Crystals that contain fluorine, calculated band gaps

For 6 crystals that contain fluorine, band gaps were calculated with HSE06 using VASP and are tabulated below. The crystal structures had been relaxed with PBEsol before these calculations. The mean atomic mass is not calculated but follows from the formula.

| crystal | mean atomic mass (u) | band gap (eV) |
|---|---|---|
| Ti4H3F5 (P-43m) | 24.12 | 0.0 |
| CoF2 (rutile) | 32.31 | 5.0 |
| BaPb3F8 (Pm-3m) | 75.91 | 5.9 |
| KBe2BO3F2 (R-3c) | 17.10 | 8.1 |
| KAlF4 (P4/mbm) | 23.68 | 9.5 |
| LiF (rock salt) | 12.97 | 11.6 |

In most cases a crystal with a larger band gap has a lower mean atomic mass. The trend does not hold for BaPb3F8 and Ti4H3F5. BaPb3F8 has the larger band gap, 5.9 eV against 0.0 eV, but its mean atomic mass is higher, 75.91 u against 24.12 u. Of all entries, LiF has the largest band gap and Ti4H3F5 the smallest band gap, at 11.6 eV and 0.0 eV.